## Transverse speed of sound, maximum zone-centre phonon frequency without LO shift and formation energy of crystals that contain tin

This table reports calculated transverse speed of sound, maximum zone-centre phonon frequency without LO shift and formation energy for 8 crystals that contain tin. The calculations were made with MACE-MPA-0 in MACE.

| crystal | structure | transverse speed of sound (km/s) | max. phonon at Γ, no LO shift (cm⁻¹) | formation energy (eV/atom) |
|---|---|---|---|---|
| Mg4SnO5 | R-3m | 3.509 | 577.8 | −2.391 |
| Sn5C3 | P-43m | 2.208 | 502.6 | 0.810 |
| BeSnTeC | I2_12_12_1 | 1.855 | 692.7 | 0.360 |
| CoAgAu2Sn4 | P2/m | 1.552 | 195.6 | −0.091 |
| CuSn5O6 | Cm | 1.362 | 450.6 | −1.288 |
| Au2PtSnO4 | P-3m1 | 1.246 | 492.8 | −0.622 |
| Ge2Sn5Pb3 | R3m | 1.183 | 179.7 | 0.172 |
| Ge3Sn2Pb3 | P3m1 | 0.880 | 197.7 | 0.219 |

At 0.810 eV/atom, the formation energy of Sn5C3 is the highest in the set. The lowest formation energy belongs to Mg4SnO5, with −2.391 eV/atom. Across this set, the maximum zone-centre phonon frequency without LO shift gives no reliable indication of the formation energy.

The maximum zone-centre phonon frequency without LO shift does not separate Sn5C3 and Au2PtSnO4 (502.6 cm⁻¹ against 492.8 cm⁻¹), but the formation energy does, at 0.810 eV/atom and −0.622 eV/atom. Taking the 3 crystals that contain oxygen as a group, I obtain a mean formation energy of −1.434 eV/atom, against 0.294 eV/atom for all other entries.